Each of the 12 point defects in crystals that contain germanium in the table was calculated with HSE06@PBE in GPAW, and the table gives the resulting maximum atomic spin moment and gap between filled and empty levels. The geometries of the crystals come from an earlier relaxation with PBE.

```
crystal    crystal structure                                                             defect  max. spin moment of an atom (μB)  gap between filled and empty levels (eV)
Li6MoGeO8                 P2                                                            12.5% F                             0.756                                     2.207
Ge2N2O                Cmc2_1                                       Ge vacancy, cell of 29 atoms                             0.436                                     1.800
GeSnO4                  Cmmm                                          N-doped, cell of 24 atoms                             0.293                                     2.394
MgGe2O5                   Pc                                          N-doped, cell of 32 atoms                             0.286                                     2.787
Si3Ge3N8                  Cc                                          C-doped, cell of 28 atoms                             0.251                                     2.286
Ge3Sn3N8                 P-6                                   H interstitial, cell of 29 atoms                             0.244                                     1.605
GeC7                   P-43m                                   H interstitial, cell of 65 atoms                             0.233                                     1.636
NaGe2N3               Cmc2_1                                         Si-doped, cell of 36 atoms                             0.228                                     1.718
Si5GeN8                   Pm                                          O-doped, cell of 28 atoms                             0.223                                     1.306
Si2GeO6                   C2                                         Ag-doped, cell of 36 atoms                             0.186                                     0.811
SiGeSe2S2                 C2                                         Br-doped, cell of 36 atoms                             0.146                                     0.898
Ge2Se3S                   C2  Br-doped, +2% biaxial strain in the (100) plane, cell of 36 atoms                             0.075                                     0.540
```

On the whole, gap between filled and empty levels and maximum atomic spin moment rise together in this table: where the gap between filled and empty levels is larger, the maximum atomic spin moment is mostly larger too. The tendency does not hold for N-doped MgGe2O5 and Li6MoGeO8 with 12.5% F. Although the gap between filled and empty levels of N-doped MgGe2O5 is larger (2.787 eV compared with 2.207 eV), its maximum atomic spin moment of 0.286 μB is smaller than the 0.756 μB of Li6MoGeO8 with 12.5% F. The mean maximum atomic spin moment is 0.391 μB for the 5 crystals that contain oxygen and 0.200 μB for all other entries.